# A table of crystals that contain molybdenum and their effective electron mass, mean nearest-neighbour distance and density

This table collects 7 crystals that contain molybdenum together with their effective electron mass, mean nearest-neighbour distance and density. The values come from calculations with rev-vdW-DF2, run in CP2K 2026.2.

| crystal | structure | electron mass (mₑ) | mean nearest-neighbour distance (Å) | density (g/cm³) |
|---|---|---|---|---|
| MoO3 | Pnma | 0.932 | 1.778 | 4.65 |
| Zn6WMoN8 | Pm | 1.440 | 1.940 | 6.54 |
| WMo3S12 | P4 | 0.394 | 2.199 | 3.68 |
| WMoS6 | P4cc | 0.407 | 2.210 | 4.05 |
| W3MoS12 | P4 | 0.431 | 2.221 | 4.41 |
| WMoSeS3 | P3m1 | 0.741 | 2.439 | 6.77 |
| W3MoTe2Se2S4 | Pm | 0.555 | 2.495 | 7.90 |

There is a tendency here: a larger effective electron mass usually goes along with a higher density. MoO3 and W3MoTe2Se2S4 go against this. With 0.932 mₑ, MoO3 has the larger effective electron mass (for W3MoTe2Se2S4 it is 0.555 mₑ), but the density of MoO3, 4.65 g/cm³, is lower than that of W3MoTe2Se2S4, 7.90 g/cm³. Of all the crystals in the table, W3MoTe2Se2S4 has the highest density, 7.90 g/cm³, and WMo3S12 has the lowest, 3.68 g/cm³.